The table below lists the volume per atom and density of 11 crystals of space group Fmmm, which I calculated with PBEsol in GPAW 26.7.0.

| crystal | volume per atom (Å³) | density (g/cm³) |
|---|---|---|
| Fe4Ni | 10.97 | 8.5 |
| Rb2K2AlGa3H16 | 12.08 | 2.9 |
| CdPdSi | 16.61 | 8.2 |
| AlTlCu | 18.96 | 8.6 |
| Sc2PCl | 19.30 | 3.4 |
| SrPd2As2 | 19.48 | 7.7 |
| Hf2Te2H3F | 21.55 | 6.1 |
| SnSiO4 | 23.01 | 2.5 |
| MnHg2Pb2 | 25.20 | 11.5 |
| SiSn | 28.14 | 4.3 |
| Cd2SnPb5Te6Se2 | 30.08 | 7.9 |

I see no clear relation between volume per atom and density in this table. Mean atomic mass over volume per atom gives the density. In u and Å³ this needs a factor of 1.6605 to come out in g/cm³. Cd2SnPb5Te6Se2 has the largest volume per atom in the table, 30.08 Å³, and Fe4Ni has the smallest volume per atom, 10.97 Å³.